Data set: surface energy and mean nearest-neighbour distance of films that contain oxygen

Here we report the surface energy and mean nearest-neighbour distance for 8 films that contain oxygen, all calculated with SevenNet-0 using SevenNet.

```
crystal           crystal structure    film  surface energy (J/m²)  mean nearest-neighbour distance (Å)
NbO(110)                      Pm-3m  13.8 Å                   1.56                                 2.10
SnO2(001)                      Pa-3   5.2 Å                   1.22                                 2.03
Ga3NO3(0001)                 P6_3/m   6.2 Å                   0.95                                 1.81
MgTiBi2O6(11-20)                R-3   8.5 Å                   0.72                                 2.01
TaAlO4(010)                    Pbcn   5.6 Å                   0.72                                 1.81
ZnCdO2(11-20)                   R3m   5.0 Å                   0.65                                 1.97
CuSnO2(100)                    I4mm   5.8 Å                   0.56                                 1.99
Ba2TaBiO6(010)                 C2/m   6.1 Å                   0.46                                 2.13
```

The table's highest surface energy belongs to NbO(110) (1.56 J/m²), its lowest to Ba2TaBiO6(010) (0.46 J/m²). In these data, the surface energy does not follow the mean nearest-neighbour distance in any clear way.